### Calculated band gaps of crystals of two elements

For 13 crystals of two elements, we calculated band gaps with GLLB-SC in GPAW. The results are in the table. The structures were relaxed beforehand with r2SCAN. The column with mean atomic mass needs no calculation. The formula fixes it.

| crystal | mean atomic mass (u) | band gap (eV) |
|---|---|---|
| MgTe (zinc blende) | 76 | 4.484 |
| Si7Ge (P-43m) | 34 | 0.730 |
| AlAs (Pa-3) | 51 | 1.194 |
| NaCl (rock salt) | 29 | 9.538 |
| SrH2 (Pnma) | 30 | 6.241 |
| WO3 (P6/mmm) | 58 | 2.193 |
| GeO2 (P4_12_12) | 35 | 6.474 |
| SrI2 (fluorite) | 114 | 5.624 |
| HfO2 (rutile) | 70 | 6.990 |
| CaSe (rock salt) | 60 | 4.126 |
| SiGe2 (C222_1) | 58 | 1.237 |
| HfO2 (C2/m) | 70 | 8.122 |
| AgBr (rock salt) | 94 | 1.842 |

The band gap is largest for NaCl, with 9.538 eV, and smallest for Si7Ge, with 0.730 eV. We see no clear link between the mean atomic mass and the band gap here.